Here we look at 18 crystals with the cubic perovskite structure that contain oxygen. Their density and lattice parameter a were calculated with PBE in CP2K and are given in the table. Note for the mean atomic mass: it comes from the formula alone, not from the calculations.

| crystal | density (g/cm³) | mean atomic mass (u) | a (Å) |
|---|---|---|---|
| CrPbO3 | 8.679 | 61.4 | 3.8880 |
| CaHfO3 | 6.485 | 53.3 | 4.0868 |
| LaTiO3 | 6.282 | 47.0 | 3.9592 |
| MoPbO3 | 8.864 | 70.2 | 4.0368 |
| CaNbO3 | 4.607 | 36.2 | 4.0256 |
| YTiO3 | 5.213 | 37.0 | 3.8898 |
| LaCrO3 | 6.649 | 47.8 | 3.9075 |
| MgSnO3 | 4.784 | 38.2 | 4.0473 |
| LiTaO3 | 6.442 | 47.2 | 3.9322 |
| SrTiO3 | 4.950 | 36.7 | 3.9483 |
| RbWO3 | 8.284 | 63.5 | 3.9917 |
| SrPbO3 | 7.133 | 68.6 | 4.3053 |
| HfSnO3 | 8.191 | 69.0 | 4.1210 |
| LaLuO3 | 7.832 | 72.4 | 4.2493 |
| TiGaO3 | 4.728 | 33.1 | 3.8743 |
| ScGaO3 | 3.997 | 32.5 | 4.0735 |
| BaNbO3 | 6.484 | 55.6 | 4.1456 |
| SrNbO3 | 5.609 | 45.7 | 4.0748 |

On the whole, the density goes up with the mean atomic mass: where the mean atomic mass is higher, the density tends to be higher too. Not every pair fits. LaLuO3 has a mean atomic mass of 72.4 u and CrPbO3 one of 61.4 u, so the mean atomic mass of LaLuO3 is higher, but the density of LaLuO3 is lower: 7.832 g/cm³, compared with 8.679 g/cm³ for CrPbO3. The comparison between LaLuO3 and CrPbO3 is settled by volume. With 15.345 Å³ per atom against 11.754 Å³, the atoms of LaLuO3 are spread out enough that, despite their greater mass, its density ends up lower, since density is the mean atomic mass divided by the volume per atom. Replacing one element by heavier members of its group, CaNbO3 4.607 g/cm³, SrNbO3 5.609 g/cm³, BaNbO3 6.484 g/cm³, raises the density each time. Of the crystals in the table, MoPbO3 has the highest density, at 8.864 g/cm³, and ScGaO3 has the lowest density, at 3.997 g/cm³. PBE usually gives volumes slightly larger than measured ones, and so densities that are slightly too low.